## The density of states near the Fermi level and net spin moment per atom of crystals of space group R-3m that contain oxygen

This table gives the density of states near the Fermi level and net spin moment per atom for 8 crystals of space group R-3m that contain oxygen. The values come from calculations with PBEsol, done in VASP. The mean atomic mass in the table was not calculated. It is taken from the formula.

```
crystal  DOS within 0.2 eV of the Fermi level (states/eV per atom)  mean atomic mass (u)  net moment per atom (μB)
NiAuO2                                                         0.5                 71.92                      0.20
NiPtO2                                                         0.5                 71.44                      0.25
MnPtO2                                                         0.4                 70.50                      0.48
CdCoO2                                                         1.0                 50.84                      0.76
Cr2SeO                                                         0.7                 49.74                      1.87
Mn3ZnO4                                                        0.4                 36.77                      1.75
Mn3CuO4                                                        0.5                 36.54                      1.64
Mn3CoO4                                                        0.7                 35.97                      1.96
```

The net spin moment per atom of Mn3CoO4 is 1.96 μB, the largest in the table. The net spin moment per atom of NiAuO2 is 0.20 μB, the smallest. The table shows an inverse link. A higher mean atomic mass mostly comes with a smaller net spin moment per atom. The tendency fails for Cr2SeO and Mn3CuO4. Of the two, Cr2SeO has the higher mean atomic mass, with 49.74 u against 36.54 u. But the net spin moment per atom of Cr2SeO is larger: 1.87 μB against 1.64 μB. The net spin moment per atom averages 1.46 μB over the 4 crystals that contain manganese. Over the rest it averages 0.77 μB.